**A table of crystals that contain tantalum with Debye temperature, maximum zone-centre phonon frequency without LO shift, Poisson's ratio and formation energy**

Here are 14 crystals that contain tantalum. We calculated their Debye temperature, maximum zone-centre phonon frequency without LO shift, Poisson's ratio and formation energy with MACE-MPA-0, using MACE 0.3.16.

| crystal | elastic Debye temperature (K) | max. phonon at Γ, no LO shift (cm⁻¹) | Poisson's ratio | formation energy (eV/atom) |
|---|---|---|---|---|
| MgTiTa2O8 (P2) | 487.6 | 830 | 0.2946 | −3.0664 |
| TaRuSe4 (P2_1/c) | 302.3 | 213 | 0.3349 | −0.3546 |
| HfTaNb2C4 (Cmmm) | 640.3 | 703 | 0.2444 | −0.7252 |
| CsLiTa2O6 (Fm-3m) | 534.9 | 838 | 0.2443 | −2.6012 |
| TaNbO4 (Pmmm) | 453.4 | 624 | 0.3537 | −2.6806 |
| ZrTa2NbN4 (P2/m) | 347.2 | 484 | 0.4136 | −1.1426 |
| TiTaIr2 (P4/mmm) | 319.4 | 255 | 0.3438 | −0.7224 |
| LuTa2AlO8 (P2) | 409.5 | 799 | 0.3435 | −3.2468 |
| Ta3Nb2C5 (C2/m) | 616.7 | 653 | 0.2650 | −0.6058 |
| TaW2CN2 (Amm2) | 491.6 | 536 | 0.3182 | −0.4114 |
| LaTaTe4 (Cmc2_1) | 154.2 | 175 | 0.3226 | −0.7000 |
| TaW2Si5Ge (Cm) | 547.2 | 372 | 0.2308 | −0.3015 |
| Ta2NbN3 (P-6) | 428.0 | 547 | 0.3742 | −1.0140 |
| TaNbCo8Mo2 (P3m1) | 414.1 | 327 | 0.3270 | −0.0930 |

The maximum zone-centre phonon frequency without LO shift and the formation energy mostly pull in opposite directions. The crystals with the higher maximum zone-centre phonon frequency without LO shift tend to have the lower formation energy. Here's an exception. The maximum zone-centre phonon frequency without LO shift of Ta3Nb2C5, 653 cm⁻¹, is higher than the 484 cm⁻¹ of ZrTa2NbN4. Even so, the formation energy of Ta3Nb2C5 is higher: −0.6058 eV/atom, where ZrTa2NbN4 has −1.1426 eV/atom. Which crystal has the highest formation energy? That's TaNbCo8Mo2, at −0.0930 eV/atom. The lowest belongs to LuTa2AlO8, at −3.2468 eV/atom.

Calculations like these do not show if all these crystals can be made. Some of them exist only on paper.